Overview of the transverse speed of sound, bulk modulus and lattice parameter a of crystals of space group P-43m

Using LAMMPS 22 Jul 2025 with Stillinger-Weber, I obtained the transverse speed of sound, bulk modulus and lattice parameter a of 7 crystals of space group P-43m, listed in the table below.

| crystal | transverse speed of sound (km/s) | bulk modulus (GPa) | a (Å) |
|---|---|---|---|
| Hg4Te3S | 1.4 | 47.30 | 6.31 |
| ZnHg3Te4 | 1.4 | 44.88 | 6.37 |
| Hg4SeS3 | 1.7 | 63.72 | 5.91 |
| CdHg3S4 | 2.0 | 66.57 | 5.85 |
| Cd3HgSe4 | 2.1 | 53.05 | 6.06 |
| Cd4Se3S | 2.5 | 55.28 | 6.00 |
| Cd3HgS4 | 2.6 | 62.85 | 5.84 |

A similar lattice parameter a does not imply a similar transverse speed of sound, as CdHg3S4 and Cd3HgS4 show: their lattice parameters a are 5.85 Å and 5.84 Å, their transverse speeds of sound 2.0 km/s and 2.6 km/s. As a rule, though with some exceptions, I find a lower transverse speed of sound for crystals whose lattice parameter a is larger. The tendency does not hold for Cd3HgSe4 and Hg4SeS3. The lattice parameter a of Cd3HgSe4 is larger (6.06 Å, against 5.91 Å for Hg4SeS3). Its transverse speed of sound is higher (2.1 km/s, against 1.7 km/s). The 4 crystals that contain cadmium have a mean transverse speed of sound of 2.3 km/s, compared with 1.5 km/s for the others.